Crystals of space group Cmmm: mean nearest-neighbour distance and lattice parameter c

Calculated mean nearest-neighbour distance and lattice parameter c of 14 crystals of space group Cmmm. Method LDA+U, program SIESTA. Mean atomic mass comes from the formula alone.

```
crystal	mean nearest-neighbour distance (Å)	c (Å)	mean atomic mass (u)
SiGeO4	1.798	2.790	27.45
TiSiO4	1.815	2.802	23.32
SnSiO4	1.830	2.966	35.13
MnSnO4	1.912	3.071	39.61
TiGeO4	1.914	2.917	30.75
GeSnO4	1.928	3.082	42.56
MnPbO4	1.931	3.160	54.36
HfGeO4	1.935	3.041	52.52
Ca3Ti2SnO9	2.052	3.901	31.91
Sr3Ti2SnO9	2.098	3.948	41.42
Ti2SnPb3O9	2.103	3.980	65.34
Ba3Ti2SnO9	2.143	4.024	51.36
Ba3ZrSn2O9	2.225	4.140	58.98
Ba3ZrHf2O9	2.231	4.132	66.95
```

Ba3ZrSn2O9 tops the table in lattice parameter c with 4.140 Å, and SiGeO4 comes last with 2.790 Å. Mean nearest-neighbour distance and lattice parameter c tend to rise together in this table. An exception is HfGeO4: its mean nearest-neighbour distance is larger than that of GeSnO4 (1.935 Å against 1.928 Å), yet its lattice parameter c is smaller (3.041 Å against 3.082 Å). Crystals that contain barium (3 of them) average 4.099 Å in lattice parameter c, against 3.242 Å for the others.